The table below lists the elastic constant C33 and band gap of 9 crystals that contain sulfur, all calculated with r2SCAN in the unnamed code.

| crystal | C33 (GPa) | band gap (eV) |
|---|---|---|
| Ir3Sn2S2 (R-3m) | 225.3 | 0.0 |
| Ga2CS (P6_3/mmc) | 310.7 | 0.0 |
| NbVCS (R3m) | 324.6 | 0.0 |
| SnPb2S3 (P-3m1) | 85.8 | 0.3 |
| Zn5CdTe5S (P3m1) | 102.7 | 0.7 |
| AlGaIn2S6 (P-6m2) | 154.6 | 0.8 |
| Pb3Te2S (P-3m1) | 67.2 | 0.9 |
| LiAgS (I4/mmm) | 52.4 | 2.2 |
| MgS (wurtzite) | 87.5 | 4.2 |

The elastic constant C33 and the band gap tend to move in opposite directions: most crystals with a higher elastic constant C33 have a smaller band gap. Not every pair follows this rule. With 154.6 GPa against 85.8 GPa, AlGaIn2S6 has a higher elastic constant C33 than SnPb2S3, but its band gap is larger: 0.8 eV compared with 0.3 eV. Another case that runs against the tendency involves MgS and Pb3Te2S. The elastic constant C33 is higher for MgS, at 87.5 GPa, than for Pb3Te2S, at 67.2 GPa, whereas the band gap is larger for MgS (4.2 eV) than for Pb3Te2S (0.9 eV).